Table 1 gives calculated values of substitution energy and distance to the site's neighbours for 11 point defects in crystals that contain copper. The calculations used PET-OMat-S and were run in UPET.

| crystal | crystal structure | defect | substitution energy (eV) | mean distance to neighbours (Å) |
|---|---|---|---|---|
| ScGaCu2O4 | P-3m1 | Sn-doped, cell of 32 atoms | 6.3 | 2.0996 |
| CuSbS2 | Pnma | Ru-doped, cell of 32 atoms | 1.7 | 2.3429 |
| CuAgS | Pnma | P-doped, cell of 24 atoms | 0.5 | 2.3483 |
| NbCu3Se4 | P-43m | Hf-doped, cell of 32 atoms | -0.6 | 2.5298 |
| CuBi | NiAs type | Si-doped, cell of 32 atoms | 0.4 | 2.5356 |
| Al3CuPt | P3m1 | Fe-doped, +2% biaxial strain in the (0001) plane, cell of 45 atoms | 1.5 | 2.5968 |
| Al2Cu | CdI2 type | Pd-doped, cell of 27 atoms | -1.3 | 2.7447 |
| CuAu | P4/mmm | Mn-doped, cell of 32 atoms | 0.0 | 2.7907 |
| Al3CuRu | I4mm | Pb-doped, cell of 25 atoms | 2.7 | 2.8352 |
| Mg2CuAgAs2 | P-4m2 | Pb-doped, cell of 24 atoms | 1.3 | 2.9144 |
| Al7Cu | P2/m | Sn-doped, cell of 32 atoms | 0.8 | 2.9518 |

The substitution energy varies without a clear dependence on the distance to the site's neighbours. The distance to the site's neighbours ranges from 2.0996 Å for Sn-doped ScGaCu2O4 to 2.9518 Å for Sn-doped Al7Cu. The 4 crystals that contain aluminium have a mean distance to the site's neighbours of 2.7821 Å. The remaining crystals average 2.5088 Å. Each defect is taken as neutral. Its energy is defined for atoms exchanged with the pure elements.